Here are the calculated mean nearest-neighbour distance and surface energy of 12 films that contain oxygen. Method: SevenNet-l3i5+D3(BJ), run in SevenNet.

```json
[
  {"crystal": "SiO2(0001)", "crystal structure": "P3_221", "film": "9.1 Å", "mean nearest-neighbour distance (Å)": 1.5963, "surface energy (J/m²)": 2.414},
  {"crystal": "Al2O3(001)", "crystal structure": "C2/m", "film": "10.9 Å", "mean nearest-neighbour distance (Å)": 1.7705, "surface energy (J/m²)": 1.783},
  {"crystal": "ScAlO3(11-20)", "crystal structure": "R3m", "film": "6.4 Å", "mean nearest-neighbour distance (Å)": 1.8760, "surface energy (J/m²)": 1.665},
  {"crystal": "CuScO2(11-20)", "crystal structure": "P6_3/mmc", "film": "4.8 Å", "mean nearest-neighbour distance (Å)": 1.8830, "surface energy (J/m²)": 1.414},
  {"crystal": "ScTaO4(100)", "crystal structure": "I-4m2", "film": "3.9 Å", "mean nearest-neighbour distance (Å)": 1.9428, "surface energy (J/m²)": 0.882},
  {"crystal": "ScZnInO4(11-20)", "crystal structure": "R3m", "film": "5.2 Å", "mean nearest-neighbour distance (Å)": 1.9858, "surface energy (J/m²)": 1.315},
  {"crystal": "Sc2O3(11-20)", "crystal structure": "R3m", "film": "8.5 Å", "mean nearest-neighbour distance (Å)": 2.0027, "surface energy (J/m²)": 1.041},
  {"crystal": "ZrHfO4(100)", "crystal structure": "P2_1", "film": "10.1 Å", "mean nearest-neighbour distance (Å)": 2.0488, "surface energy (J/m²)": 1.856},
  {"crystal": "ScInCdO4(11-20)", "crystal structure": "R3m", "film": "3.4 Å", "mean nearest-neighbour distance (Å)": 2.0615, "surface energy (J/m²)": 1.009},
  {"crystal": "In2O3(0001)", "crystal structure": "R-3c", "film": "7.3 Å", "mean nearest-neighbour distance (Å)": 2.0811, "surface energy (J/m²)": 1.232},
  {"crystal": "RbTlO(100)", "crystal structure": "P4/nmm", "film": "10.2 Å", "mean nearest-neighbour distance (Å)": 2.3684, "surface energy (J/m²)": 0.219},
  {"crystal": "Sr3SiO(100)", "crystal structure": "Pnma", "film": "14.1 Å", "mean nearest-neighbour distance (Å)": 2.6540, "surface energy (J/m²)": 0.555}
]
```

In most cases, the crystal with the larger mean nearest-neighbour distance has the lower surface energy. Compare ZrHfO4(100) and CuScO2(11-20). ZrHfO4(100) has a larger mean nearest-neighbour distance (2.0488 Å, against 1.8830 Å for CuScO2(11-20)), but a higher surface energy (1.856 J/m², against 1.414 J/m²). Across the table, the surface energy ranges from 0.219 J/m² for RbTlO(100) to 2.414 J/m² for SiO2(0001).